The workflow computed minimum direct gaps for 12 crystals that contain aluminium. It used LDA as the method and CP2K 2026.2 as the program. The results are collected in the following table. The crystal structures were relaxed beforehand with r2SCAN. The mean atomic mass is not a calculated result. It follows directly from the chemical formula.

```
crystal	mean atomic mass (u)	minimum direct gap (eV)
AlBN2 (P3m1)	16	5.31
Sc2Al3B3N8 (Pm)	20	2.09
Y2Al3B3N8 (Pm)	25	1.32
Sc2AlGaO6 (P-6m2)	28	3.29
AlGaCu2O4 (Imm2)	36	1.41
ScAl2Ga2InN6 (Cm)	36	2.14
ZnAlInO4 (Imma)	39	2.10
Zn2AlInO5 (P6_3/mmc)	39	1.55
Al2InP3 (Imm2)	44	1.56
AlGa2InP4 (P3m1)	51	0.90
GaAlAs2 (Pmn2_1)	62	1.02
Al2Ga3As5 (I-4m2)	64	0.82
```

Of all crystals in the table, AlBN2 has the largest minimum direct gap, with 5.31 eV. Al2Ga3As5 has the smallest, with 0.82 eV. As a rule, the mean atomic mass is lower in crystals whose minimum direct gap is larger. The tendency does not hold for every pair. For ZnAlInO4, the minimum direct gap is larger than for Y2Al3B3N8 (2.10 eV and 1.32 eV), but the mean atomic mass is higher (39 u and 25 u). Consider the 3 crystals that contain boron. Their minimum direct gap averages 2.91 eV. The remaining crystals average 1.64 eV.